Crystals of space group R3m: band gaps

The following band gaps values were obtained from VASP calculations with HSE06. The set comprised 15 crystals of space group R3m. Before these calculations, all structures were relaxed with r2SCAN. The mean atomic mass column was taken from the formula, not from the calculations.

| crystal | mean atomic mass (u) | band gap (eV) |
|---|---|---|
| Zn2Cd2TeS3 | 72.42 | 0.52 |
| Zn3Cd2SeS4 | 62.82 | 2.35 |
| Mg2Zn2CdO5 | 37.18 | 2.09 |
| LiBrO3 | 26.97 | 5.51 |
| Al2O3 | 20.39 | 6.06 |
| InN | 64.41 | 0.55 |
| Zr2Ti2CN3 | 41.53 | 0.00 |
| CuCSN | 30.41 | 3.44 |
| AlGa3TlSb5 | 104.93 | 0.00 |
| MgHgTe2 | 120.02 | 0.94 |
| Zn3CdSeS3 | 60.46 | 2.62 |
| ZnAlGaO4 | 32.30 | 3.78 |
| Zn4CdSe2S3 | 62.81 | 2.38 |
| Al2GaIn2As5 | 72.79 | 1.00 |
| Ga5As4P | 67.93 | 1.59 |

A mean band gap of 4.36 eV was found for the 4 crystals that contain oxygen, compared with 1.40 eV for the remainder. Crystals with a higher mean atomic mass generally had a smaller band gap. Against the tendency, Ga5As4P shows a higher mean atomic mass than Zr2Ti2CN3 (67.93 u vs. 41.53 u), while its band gap is larger (1.59 eV vs. 0.00 eV).